# Calculated lattice parameter a and density of crystals of space group P3m1

Calculations with PBE+D4 in VASP gave the lattice parameter a and density of 8 crystals of space group P3m1, which are collected in the table below. Unlike the other columns, the mean atomic mass was taken from the formula rather than calculated.

```
crystal	mean atomic mass (u)	a (Å)	density (g/cm³)
MgCdS2	50.2	4.074	3.514
ZnCdO2	52.4	3.406	6.109
Zn2BrCl3	52.8	3.611	3.924
Ga3InS4	56.5	3.646	4.201
Ga3InSe4	80.0	3.821	5.229
In2AsP	83.9	4.242	5.160
Cd2TeS	96.1	4.369	5.372
Ga3InTe4	104.3	4.118	5.615
```

The largest lattice parameter a in the table was that of Cd2TeS (4.369 Å), and the smallest was that of ZnCdO2 (3.406 Å). The table showed a tendency for the lattice parameter a to be larger in crystals where the mean atomic mass was higher. One exception was Zn2BrCl3, whose mean atomic mass of 52.8 u was higher than the 50.2 u of MgCdS2, while its lattice parameter a, 3.611 Å, was smaller than that of MgCdS2, 4.074 Å. Each step down the group in the series Ga3InS4 3.646 Å, Ga3InSe4 3.821 Å, Ga3InTe4 4.118 Å brought an increase in the lattice parameter a.